The density and maximum zone-centre phonon frequency without LO shift of 8 crystals of three elements follow. They were calculated with the unnamed plane-wave code, using PBEsol. The mean atomic mass is taken directly from the formula.

| crystal | structure | density (g/cm³) | max. phonon at Γ, no LO shift (cm⁻¹) | mean atomic mass (u) |
|---|---|---|---|---|
| NiCu2Bi | Heusler | 11.02 | 161.4 | 98.7 |
| CuAgBr2 | P3m1 | 5.53 | 174.9 | 82.8 |
| Zn2Cd3S5 | I4/mmm | 5.72 | 290.3 | 62.8 |
| Al3GaSb4 | R3m | 4.56 | 323.9 | 79.7 |
| Ti2SeS | P-6m2 | 5.59 | 335.1 | 51.7 |
| TiSn3O8 | I-42m | 6.70 | 706.6 | 44.3 |
| ScPO4 | I-4 | 1.79 | 1077.8 | 23.3 |
| WSiO5 | I4mm | 4.70 | 1084.0 | 41.7 |

Of all entries, WSiO5 has the highest maximum zone-centre phonon frequency without LO shift: 1084.0 cm⁻¹. At the other end is NiCu2Bi, with 161.4 cm⁻¹. The mean atomic mass and the maximum zone-centre phonon frequency without LO shift tend to move in opposite directions. A higher mean atomic mass usually comes with a lower maximum zone-centre phonon frequency without LO shift.

Not every pair fits. For Al3GaSb4 the mean atomic mass is 79.7 u and the maximum zone-centre phonon frequency without LO shift is 323.9 cm⁻¹. For Zn2Cd3S5 they are 62.8 u and 290.3 cm⁻¹. The maximum zone-centre phonon frequency without LO shift of Al3GaSb4 is higher, although its mean atomic mass is higher. Split the table. The 3 crystals that contain oxygen average 956.1 cm⁻¹ in maximum zone-centre phonon frequency without LO shift. The others average 257.1 cm⁻¹.